We take 10 point defects in crystals that contain silicon and compare their substitution energy and distance to the site's neighbours, calculated with PBEsol using GPAW 26.7.0.

| crystal | crystal structure | defect | substitution energy (eV) | mean distance to neighbours (Å) |
|---|---|---|---|---|
| Si5Ge3 | R3m | C-doped, cell of 32 atoms | 1.7 | 2.037 |
| Si4GeC | P3m1 | P-doped, cell of 24 atoms | 1.0 | 2.041 |
| CoWSi4 | P4/mmm | Ni-doped, cell of 24 atoms | 0.4 | 2.315 |
| Si3C | R-3m | P-doped, cell of 32 atoms | −0.5 | 2.323 |
| Si5Ge9 | R3m | P-doped, cell of 42 atoms | 0.5 | 2.417 |
| Si9Ge | R3m | Ga-doped, cell of 40 atoms | 0.6 | 2.420 |
| Co8Si7Ge | R3 | Pt-doped, cell of 32 atoms | 0.6 | 2.607 |
| WSiGe | P4/mmm | Sn-doped, cell of 24 atoms | 1.2 | 2.740 |
| SrSi2 | P4_132 | La-doped, cell of 48 atoms | −0.2 | 3.225 |
| LaCeFe2Si2 | P4mm | Ba-doped, cell of 24 atoms | 1.4 | 3.292 |

Knowing the substitution energy here tells you little about the distance to the site's neighbours. The highest substitution energy belongs to C-doped Si5Ge3, at 1.7 eV, and the lowest substitution energy to P-doped Si3C, at −0.5 eV. These are neutral defects. The energies assume that atoms are exchanged with the pure elements.